### Change in volume per atom and distance to the site's neighbours of sulfur-doped crystals

The table below gives the change in volume per atom and distance to the site's neighbours of 11 sulfur-doped crystals. I calculated all values with SevenNet-l3i5 in SevenNet 0.13.0.

| crystal | crystal structure | defect | change in volume (%) | mean distance to neighbours (Å) |
|---|---|---|---|---|
| CdSnO3 | R-3 | S-doped, cell of 40 atoms | 2.547 | 2.4487 |
| La3Ni2O6 | I4/mmm | S-doped, cell of 33 atoms | 3.918 | 2.6315 |
| CsO | Immm | S-doped, cell of 32 atoms | 3.583 | 1.7321 |
| GaP | wurtzite | S-doped, cell of 36 atoms | 0.268 | 2.4811 |
| Ga2InAsP2 | P3m1 | S-doped, cell of 24 atoms | 0.641 | 2.5411 |
| Al4SbP3 | R3m | S-doped, cell of 32 atoms | −0.079 | 2.4722 |
| La2BiO2 | I4/mmm | S-doped, cell of 25 atoms | 3.310 | 2.6602 |
| Ca6As2Br3Cl3 | P-4m2 | S-doped, cell of 28 atoms | 0.569 | 2.7922 |
| CrF3 | R-3c | S-doped, cell of 32 atoms | 2.981 | 2.2010 |
| Fe2B | I4/mcm | S-doped, cell of 24 atoms | 1.899 | 2.2091 |
| Ti4NbN5 | C2/m | S-doped, cell of 30 atoms | 3.011 | 2.3512 |

The change in volume per atom ranges from −0.079 % for S-doped Al4SbP3 to 3.918 % for S-doped La3Ni2O6. No clear trend links the changes in volume per atom in the table to the distances to the site's neighbours.